The table below lists the shortest interatomic distance and band gap of 8 crystals that contain indium, as calculated with PBEsol in the unnamed plane-wave code.

| crystal | structure | shortest distance (Å) | band gap (eV) |
|---|---|---|---|
| InSb | rock salt | 3.02 | 0.00 |
| InPt3 | Cu3Au type | 2.82 | 0.00 |
| InBi | zinc blende | 2.91 | 0.00 |
| Nb2InC | P6_3/mmc | 2.17 | 0.00 |
| InAgSe2 | chalcopyrite | 2.61 | 0.08 |
| Zn3In2O6 | R3m | 1.93 | 0.58 |
| InS | Pnnm | 2.52 | 0.83 |
| In2Si2O7 | C2/m | 1.62 | 2.87 |

Of the crystals listed, InSb has the largest shortest interatomic distance (3.02 Å), while In2Si2O7 has the smallest shortest interatomic distance (1.62 Å). If the crystals are compared pairwise, the one with the larger shortest interatomic distance mostly has the smaller band gap. An exception to this is found in InAgSe2 and Nb2InC. The shortest interatomic distance of InAgSe2 is larger (2.61 Å against 2.17 Å), yet its band gap is larger, at 0.08 eV compared with 0.00 eV. With PBEsol, the calculated band gaps are usually smaller than the measured ones.